# Calculated values: minimum direct gap and mean nearest-neighbour distance of films that contain sulfur

In the following table, 8 films that contain sulfur are compared by their minimum direct gap and mean nearest-neighbour distance, as calculated with PBE in GPAW 26.7.0.

```
crystal               crystal structure    film  minimum direct gap (eV)  mean nearest-neighbour distance (Å)
GeSnTeS(010)                         Cm   4.2 Å                    1.334                               2.6130
Li2S(111)                  antifluorite   9.9 Å                    3.554                               2.4519
Ge2TeS(010)                          Cm  16.1 Å                    0.908                               2.5319
MgSnPb4S6(110)                     P2/m  10.8 Å                    0.668                               2.6919
MgZnSeS(11-20)                     P3m1   6.1 Å                    2.664                               2.3657
Hg2SeS(11-20)                      P3m1   8.7 Å                    0.917                               2.5490
ZnS(10-10)                     wurtzite  10.0 Å                    2.226                               2.2958
Mg3Cd3Te2SeS3(10-10)               P31m  13.0 Å                    1.769                               2.5274
```

Among these crystals, Li2S(111) shows the largest minimum direct gap (3.554 eV), while MgSnPb4S6(110) shows the smallest (0.668 eV). Crystals with a larger mean nearest-neighbour distance generally have a smaller minimum direct gap.

Compared with Ge2TeS(010), GeSnTeS(010) has a larger mean nearest-neighbour distance (2.6130 Å versus 2.5319 Å) but a larger minimum direct gap (1.334 eV versus 0.908 eV), contrary to the general pattern. Li2S(111) likewise departs from the trend. Its mean nearest-neighbour distance (2.4519 Å) is larger than that of ZnS(10-10) (2.2958 Å), while its minimum direct gap, at 3.554 eV, is larger than the 2.226 eV of ZnS(10-10).